In the following table I have gathered the densities of states near the Fermi level of 11 crystals of space group Amm2, which were obtained from PBEsol calculations carried out in FLEUR MaX-R8.1. Before these calculations, the structures of the crystals had been relaxed with a different method, PBE. Unlike the other columns, the mean atomic mass was not calculated but taken from the formula of each crystal.

\begin{tabular}{lrr}
\hline
crystal & DOS within 0.2 eV of the Fermi level (states/eV per atom) & mean atomic mass (u) \\
\hline
Cu3CS & 0.53 & 46.9 \\
Cu3SeC & 0.50 & 56.3 \\
TiTaSi4 & 0.46 & 56.9 \\
Cu3TeC & 0.53 & 66.0 \\
Mn3Co3Sn2 & 1.12 & 72.4 \\
Ni3Cu3Sn2 & 0.55 & 75.5 \\
CoNiCu4Sn2 & 0.58 & 76.2 \\
TaRe2Mo2P5 & 0.51 & 90.0 \\
CoRu5Mo2 & 0.90 & 94.5 \\
W2SiGe3 & 0.24 & 102.3 \\
Zr3Ta3Pb4 & 0.55 & 164.5 \\
\hline
\end{tabular}

Knowing the mean atomic mass of a crystal in this table does not give a clear indication of its density of states near the Fermi level. A mean density of states near the Fermi level of 0.87 states/eV per atom is found for the 3 crystals that contain cobalt, against 0.48 states/eV per atom for all the others. The two ends of the range of density of states near the Fermi level are Mn3Co3Sn2, with the highest density of states near the Fermi level of 1.12 states/eV per atom, and W2SiGe3, with the lowest density of states near the Fermi level of 0.24 states/eV per atom.